Below, 6 films with (110) faces are compared by their band gap, ionisation energy and electron affinity, each calculated with LDA as implemented in CP2K. We used crystal structures relaxed earlier with PBE.

\begin{tabular}{lrrrrr}
\hline
crystal & crystal structure & film & band gap (eV) & ionisation energy (eV) & electron affinity (eV) \\
\hline
InSb(110) & zinc blende & 14.1 Å & 0.3 & 4.68 & 4.3 \\
Sc2AlN3(110) & I4/mmm & 8.8 Å & 0.6 & 3.98 & 3.3 \\
TiO2(110) & – & 10 Å, O at the surface & 1.2 & 7.73 & 6.5 \\
SiC(110) & zinc blende & 20.1 Å, H-capped & 1.6 & 5.02 & 3.5 \\
CsTlICl(110) & P4mm & 10.6 Å & 2.8 & 5.24 & 2.5 \\
Na4H3F(110) & P4/mmm & 7.2 Å & 3.3 & 4.58 & 1.2 \\
\hline
\end{tabular}

There is a general trend for the electron affinity to be smaller where the band gap is larger. TiO2(110) does not fit this tendency: its band gap is larger than that of InSb(110) (1.2 eV against 0.3 eV), yet its electron affinity is larger (6.5 eV against 4.3 eV). Of all entries, Na4H3F(110) shows the largest band gap, 3.3 eV, and InSb(110) the smallest, 0.3 eV.